## Results for crystals with the zinc-blende structure: effective hole mass, band gap and effective electron mass

We computed the effective hole mass, band gap and effective electron mass of 6 crystals with the zinc-blende structure at the AM05 level in Elk, and the table gathers the values. The crystal structures had been relaxed with r2SCAN before these calculations. The mean atomic mass in the table is not a calculated quantity. It follows directly from the chemical formula.

| crystal | hole mass (mₑ) | band gap (eV) | mean atomic mass (u) | electron mass (mₑ) |
|---|---|---|---|---|
| AlSb | 0.17 | 1.2 | 74.4 | 0.317 |
| AlAs | 0.24 | 1.4 | 51.0 | 0.316 |
| AlP | 0.35 | 1.5 | 29.0 | 0.323 |
| CuI | 0.40 | 1.2 | 95.2 | 0.150 |
| CuBr | 0.43 | 0.5 | 71.7 | 0.132 |
| CuCl | 0.79 | 0.6 | 49.5 | 0.224 |

Of all the entries, AlP reaches the largest band gap (1.5 eV), while CuBr has the smallest band gap (0.5 eV). As a rule, though not a strict one, the effective electron mass increases along with the band gap. One exception is given by AlAs and AlSb: the band gap is larger for AlAs (1.4 eV) than for AlSb (1.2 eV), while the effective electron mass is smaller for AlAs (0.316 mₑ) than for AlSb (0.317 mₑ). The 3 crystals that contain copper have a mean band gap of 0.8 eV, compared with 1.4 eV for the rest.

As is common with AM05, the calculated band gaps tend to be smaller than those found in measurements.